For 13 crystals that contain sulfur, the bulk modulus and minimum optical phonon frequency shown below come from calculations with r2SCAN+rVV10, run in VASP.

| crystal | bulk modulus (GPa) | min. optical phonon at Γ (cm⁻¹) |
|---|---|---|
| GeS (Pnma) | 30 | 53 |
| HfSnSe2S2 (P2/m) | 34 | 47 |
| Hf3Se5S (P3m1) | 36 | 18 |
| Hf2Se3S (P3m1) | 36 | 21 |
| HfSeS (P3m1) | 37 | 116 |
| ZrHfSeS3 (P3m1) | 38 | 25 |
| HfSnS4 (P-3m1) | 38 | 24 |
| HfTiS4 (P-3m1) | 40 | 32 |
| GeSeS (P3m1) | 41 | 151 |
| WSnSe2S2 (P3m1) | 42 | 24 |
| PtS2 (CdI2 type) | 50 | 304 |
| MoS2 (P6_3/mmc) | 59 | 32 |
| WS2 (P6_3/mmc) | 62 | 25 |

Whatever connection there may be between bulk modulus and minimum optical phonon frequency, it does not show up in these numbers. Looking at minimum optical phonon frequency alone, PtS2 leads with 304 cm⁻¹, and Hf3Se5S trails with 18 cm⁻¹. Calculations of this kind cannot tell whether all of these crystals can actually be made, and some of them exist only on paper.